This table lists the formation energy and mean nearest-neighbour distance of 7 crystals that contain aluminium. All values were calculated with PET-OMAD-S+D3(BJ) in UPET.

```
crystal	structure	formation energy (eV/atom)	mean nearest-neighbour distance (Å)
Al2Ga3InAs6	P31m	-0.26	2.441
Al5GaSb2P4	Cm	-0.29	2.392
GaAl3As4	P-43m	-0.33	2.434
Al4TeSeS2	P3m1	-0.60	2.423
Al3Se2S	Cm	-0.69	2.366
Sc3Al3In2N8	C2/m	-1.25	2.092
ScAl5N6	R32	-1.54	1.915
```

The largest mean nearest-neighbour distance belongs to Al2Ga3InAs6 (2.441 Å). The smallest mean nearest-neighbour distance belongs to ScAl5N6 (1.915 Å). In most cases a higher formation energy goes with a larger mean nearest-neighbour distance. Al5GaSb2P4 and GaAl3As4 break the pattern. Al5GaSb2P4 has the higher formation energy, at -0.29 eV/atom against -0.33 eV/atom. Its mean nearest-neighbour distance, 2.392 Å, is smaller than the 2.434 Å of GaAl3As4.